Ran 9 point defects in crystals that contain tellurium in CP2K 2026.2 with LDA. The table lists the resulting substitution energy, change in volume per atom and distance to the site's neighbours.

| crystal | crystal structure | defect | substitution energy (eV) | change in volume (%) | mean distance to neighbours (Å) |
|---|---|---|---|---|---|
| TeS3 | Im-3m | I-doped, cell of 32 atoms | 0.19 | 0.8 | 2.821 |
| Cd2TeSe | P3m1 | Sb-doped, cell of 36 atoms | 1.76 | 0.8 | 2.708 |
| PbSb2Te4 | R-3m | Cl-doped, cell of 28 atoms | -0.38 | -0.4 | 2.928 |
| TiMoTe2S2 | P-6m2 | P-doped, cell of 24 atoms | 1.19 | -0.9 | 2.446 |
| GeBi4Te7 | P-3m1 | S-doped, cell of 36 atoms | -0.07 | -1.1 | 2.770 |
| Sb4Te5Se | R3m | P-doped, cell of 40 atoms | 0.96 | -1.2 | 2.694 |
| AlAgTe2 | I-42d | Cd-doped, cell of 32 atoms | 0.98 | 0.9 | 2.766 |
| GaAgTe2 | I-42d | Ge-doped, cell of 32 atoms | 1.33 | 0.9 | 2.719 |
| HgZnTe2 | P6_3mc | Ga-doped, cell of 32 atoms | 0.83 | 1.2 | 2.737 |

For substitution energy, Sb-doped Cd2TeSe is at the top with 1.76 eV and Cl-doped PbSb2Te4 at the bottom with -0.38 eV. Substitution energy and distance to the site's neighbours tend to move in opposite directions here. There are exceptions. One case that does not fit: Sb-doped Cd2TeSe against P-doped TiMoTe2S2. The substitution energy of Sb-doped Cd2TeSe is higher (1.76 eV against 1.19 eV). Its distance to the site's neighbours is larger (2.708 Å against 2.446 Å). Ge-doped GaAgTe2 also goes against the trend when compared with P-doped Sb4Te5Se. Its substitution energy is higher (1.33 eV vs. 0.96 eV). Yet its distance to the site's neighbours is larger (2.719 Å vs. 2.694 Å). Defect energies are for atoms exchanged with the pure elements. The defects carry no charge.